Below are calculated effective hole mass and minimum direct gap for 10 crystals that contain zinc. Method: TASK, program: GPAW. Before these calculations, the structures had been relaxed with r2SCAN. The mean atomic mass is simply taken from each formula and isn't part of the calculated results.

| crystal | structure | hole mass (mₑ) | minimum direct gap (eV) | mean atomic mass (u) |
|---|---|---|---|---|
| Zn2GeSnO6 | R3 | 2.81 | 2.9 | 41.81 |
| ZnPbSe2 | Pmn2_1 | 0.76 | 2.7 | 107.63 |
| HfZnN2 | R-3m | 0.58 | 3.5 | 67.97 |
| ZnCdSeS | P3m1 | 0.49 | 2.3 | 72.21 |
| Ca2ZnP2 | I4/mmm | 0.46 | 2.2 | 41.50 |
| Ca2ZnAs2 | I4/mmm | 0.41 | 2.1 | 59.08 |
| ZnP2 | P2_1/c | 0.38 | 1.3 | 42.44 |
| Zn4TeSe2S | Cm | 0.36 | 2.5 | 72.39 |
| Zn2CdTeSe2 | P3m1 | 0.35 | 1.1 | 88.12 |
| Zn2TeSe | P3m1 | 0.33 | 1.8 | 84.33 |

Zn2GeSnO6 has the largest effective hole mass in the table at 2.81 mₑ, and Zn2TeSe the smallest at 0.33 mₑ. As a rule, though with exceptions, the effective hole mass is larger where the minimum direct gap is larger. This does not hold for Zn4TeSe2S and Ca2ZnP2, though: the minimum direct gap of Zn4TeSe2S is larger (2.5 eV compared with 2.2 eV), yet its effective hole mass is smaller than that of Ca2ZnP2 (0.36 mₑ compared with 0.46 mₑ).